## Data memo: band gap and lattice parameter c of crystals of space group P-4m2 that contain sulfur

Calculations with PBEsol in CP2K gave the band gap and lattice parameter c shown below for 8 crystals of space group P-4m2 that contain sulfur.

| crystal | band gap (eV) | c (Å) |
|---|---|---|
| Zr2SiGeS2 | 0.0 | 8.00 |
| ZrTiS4 | 0.2 | 6.21 |
| ZrHfS4 | 0.7 | 6.30 |
| MgZnS2 | 2.4 | 5.56 |
| Cd2SeS | 0.6 | 5.98 |
| MgCdS2 | 1.9 | 5.74 |
| HfTiS4 | 0.2 | 6.19 |
| TiSnS4 | 0.0 | 6.68 |

Most crystals with a larger lattice parameter c show a smaller band gap. Compare ZrHfS4 and HfTiS4. The lattice parameter c is 6.30 Å for ZrHfS4 and 6.19 Å for HfTiS4, and the band gap is 0.7 eV for ZrHfS4 and 0.2 eV for HfTiS4. The crystal with the larger lattice parameter c thus has the larger band gap, against the tendency. The 3 crystals that contain titanium have a mean band gap of 0.1 eV. The others average 1.1 eV.